The table gives calculated formation energy, volume per atom, band gap and density for 18 crystals that contain magnesium. The calculations were done in VASP at the PBEsol level.

```
crystal          structure  formation energy (eV/atom)  volume per atom (Å³)  band gap (eV)  density (g/cm³)
MgNb3           Cu3Au type                       0.292                 17.80          0.000            7.068
LiMg2In2Ni3          P-4m2                      -0.233                 14.72          0.000            6.502
Mg4Cu4SnSb3          P-43m                      -0.268                 19.45          0.000            5.943
La6MgInC2           P4/mmm                      -0.179                 27.93          0.000            5.925
MgSnO3              Pca2_1                      -2.143                 10.99          1.717            5.771
MgHfTiO5              Amm2                      -3.255                 12.21          3.072            5.620
MgSnN2               P-6m2                      -0.330                 12.92          0.000            5.494
Mg6Bi3Sb                Cm                      -0.272                 27.08          0.000            5.484
Mg3Zn6Cd3Se11S        P31m                      -0.759                 24.44          0.902            4.821
Mg2Mn3AlSe8           R-3m                      -0.664                 21.88          0.000            4.727
Mg5HgTe5S               Cm                      -0.780                 31.48          1.444            4.361
Mg3SiGe2N6            P31c                      -0.657                 11.59          0.533            3.945
Mg3Cu3P4             P-43m                      -0.205                 17.48          0.000            3.680
SrMg2AlIn             I4mm                      -0.218                 26.21          0.000            3.523
CsMgCl3               R-3m                      -2.025                 26.80          4.982            3.266
LaMg4Si3            P4/mmm                      -0.337                 21.01          0.000            3.166
Mg8Si3Sn             Pm-3m                      -0.159                 22.14          0.000            2.484
LiMgN                 Pnma                      -0.730                 10.35          2.293            2.421
```

In this table we could not see any clear relation between the volume per atom and the band gap. It is worth remembering that some of these crystals exist only on paper, and calculations of this kind do not show which ones can be made.